Worked example: band gap and volume per atom of crystals that contain sulfur

The following table collects the band gap and volume per atom for 10 crystals that contain sulfur. Every entry comes from a calculation with r2SCAN in VASP.

```
crystal	structure	band gap (eV)	volume per atom (Å³)
Sr2SeS	R-3m	2.7	29.26
GeSb2S4	I-4m2	0.0	23.04
InAgS2	P3m1	0.0	24.85
TaNbW2S5O3	Cm	0.0	16.18
Zn3Pb3Se4S2	P4mm	0.0	24.45
ScTaPb2S6	Fm-3m	0.4	23.30
CdHgSeS	Ima2	0.3	27.50
Ge5Te3SeS	Cm	0.6	25.82
SiSeS	P4/mbm	0.0	19.69
Cd4Te3S	Pmm2	0.9	32.53
```

Comparing the columns, crystals with a larger band gap mostly have a larger volume per atom as well. A departure from this is found for ScTaPb2S6 and InAgS2. Although the band gap of ScTaPb2S6 is larger (0.4 eV versus 0.0 eV), its volume per atom is smaller (23.30 Å³ versus 24.85 Å³). These calculations say nothing about whether each crystal can be made, and a few exist only on paper.